**Net spin moment per atom outside the frozen 4f shells and volume per atom for crystals that contain aluminium**

This table holds calculated net spin moment per atom outside the frozen 4f shells and volume per atom of 10 crystals that contain aluminium. Method: PBE, program: VASP.

| crystal | net moment per atom, without frozen 4f (μB) | volume per atom (Å³) |
|---|---|---|
| Sm2Al2Fe9Co6 (R-3m) | 1.453 | 13.5 |
| DyAl7Fe5 (Imm2) | 0.645 | 14.4 |
| HoAl2Fe2Ge (P6/mmm) | 0.378 | 15.8 |
| Dy8MnAl3 (P6_3mc) | 0.142 | 25.8 |
| Dy2V2Mn3Al12 (R-3m) | 0.130 | 16.0 |
| Tm4Al16Fe3 (P4/mmm) | 0.042 | 17.4 |
| Dy6Al8Ga8Fe7 (I4/mmm) | 0.035 | 16.9 |
| Pr5Al2Co3 (I2_13) | 0.000 | 23.3 |
| Dy3AlNiS7 (P6_3) | 0.000 | 20.2 |
| Tb2AlCo (P6_3cm) | 0.000 | 21.2 |

A smaller volume per atom is mostly found in crystals whose net spin moment per atom outside the frozen 4f shells is larger. Compare Dy8MnAl3 and Dy6Al8Ga8Fe7: the net spin moment per atom outside the frozen 4f shells is larger for Dy8MnAl3 (0.142 μB, against 0.035 μB), but the volume per atom is larger (25.8 Å³, against 16.9 Å³). Averaged over the 5 crystals that contain iron, the net spin moment per atom outside the frozen 4f shells is 0.511 μB. The remaining crystals average 0.054 μB.